Results on lattice parameter a, net spin moment per atom, density and formation energy for crystals of space group P3m1 that contain carbon

Listed here are 6 crystals of space group P3m1 that contain carbon with their lattice parameter a, net spin moment per atom, density and formation energy, each obtained from an LDA calculation in VASP.

```
crystal      a (Å)  net moment per atom (μB)  density (g/cm³)  formation energy (eV/atom)
VSnPbC      3.4278                     0.338             8.16                      0.8321
Nb2Cr2SiC3  3.0114                     0.122             6.87                     −0.2462
Zr2Cr2SiC3  3.1286                     0.145             6.30                     −0.3280
TaNbCrC3    3.0899                     0.215            10.05                     −0.3519
Ti2Cr2SiC3  2.9330                     0.016             5.46                     −0.4563
EuSiCO      3.6315                     1.532             5.63                     −0.4648
```

- At 1.532 μB, the net spin moment per atom of EuSiCO is the largest in the set, while Ti2Cr2SiC3 comes lowest with 0.016 μB.
- As a rule, a larger net spin moment per atom goes along with a larger lattice parameter a in this table.
- The trend does not hold for TaNbCrC3 and Zr2Cr2SiC3. Although TaNbCrC3 has the larger net spin moment per atom (0.215 μB against 0.145 μB), its lattice parameter a is smaller: 3.0899 Å against 3.1286 Å.